The following values of work function, surface energy and mean nearest-neighbour distance for 12 films that contain yttrium are calculated, not measured. The calculations used PBEsol as implemented in VASP 6.6.1.

```
crystal        crystal structure    film  work function (eV)  surface energy (J/m²)  mean nearest-neighbour distance (Å)
Y3Ru(100)                   Pnma   7.2 Å                 2.6                   1.09                                 2.79
YN(110)                rock salt   8.6 Å                 2.7                   2.48                                 2.31
YZrPt2(010)                 Amm2   3.5 Å                 2.9                   1.56                                 2.64
YScInN3(100)                C2/m   4.9 Å                 3.1                   2.69                                 2.25
YScN2(110)                P4/mmm  11.7 Å                 3.3                   1.05                                 2.26
YMg2(10-10)             P6_3/mmc  15.6 Å                 3.4                   0.95                                 3.10
Y2AlNi2(100)                Immm   4.1 Å                 3.5                   1.47                                 2.48
YNi(010)                    Pnma   6.1 Å                 3.5                   1.44                                 2.58
Y2AlSi2(100)                Immm   6.1 Å                 3.7                   1.58                                 2.67
LuYInNi2(010)               Amm2   5.7 Å                 3.7                   1.53                                 2.57
YSb(110)               rock salt   8.7 Å                 3.9                   1.15                                 3.00
YNi2Si2(100)              I4/mmm   5.9 Å                 4.2                   2.02                                 2.37
```

Knowing the mean nearest-neighbour distance of a crystal in this set gives little indication of its work function. Averaged over the 4 crystals that contain nickel, the work function is 3.7 eV, compared with 3.2 eV for the others. A similar mean nearest-neighbour distance does not guarantee a similar work function: YZrPt2(010) and Y2AlSi2(100) have a mean nearest-neighbour distance of 2.64 Å and 2.67 Å, but a work function of 2.9 eV and 3.7 eV.